For 9 crystals of space group P4/nmm we calculated the density and volume per atom with PET-MAD-S 1.6 in UPET 0.3.1, and the results are gathered in the table below. While the other values are calculated, the mean atomic mass is read off from the composition given by the formula.

| crystal | mean atomic mass (u) | density (g/cm³) | volume per atom (Å³) |
|---|---|---|---|
| SrMgF4 | 31.32 | 4.006 | 13.0 |
| CaBe2Ge2 | 40.67 | 4.263 | 15.8 |
| CaCdPF | 50.62 | 4.537 | 18.5 |
| CuAgS | 67.83 | 7.013 | 16.1 |
| InP | 72.90 | 5.370 | 22.5 |
| Cd2TeSe | 107.85 | 6.950 | 25.8 |
| PbIF | 117.70 | 7.192 | 27.2 |
| TaPdGe | 120.00 | 11.932 | 16.7 |
| CsZnBi | 135.76 | 6.288 | 35.9 |

- TaPdGe shows the highest density in this set, 11.932 g/cm³, and SrMgF4 the lowest, 4.006 g/cm³.
- There is a general tendency for the mean atomic mass to be higher in crystals whose density is higher, with some exceptions.
- CuAgS and CsZnBi break the pattern: CuAgS has the higher density of the two (7.013 g/cm³ versus 6.288 g/cm³), and still its mean atomic mass (67.83 u) is lower than that of CsZnBi (135.76 u).
- The atoms of CsZnBi weigh more on average than those of CuAgS, yet CsZnBi is less dense. This is because each atom occupies 35.9 Å³, against 16.1 Å³ in CuAgS, and density is mean atomic mass over volume per atom.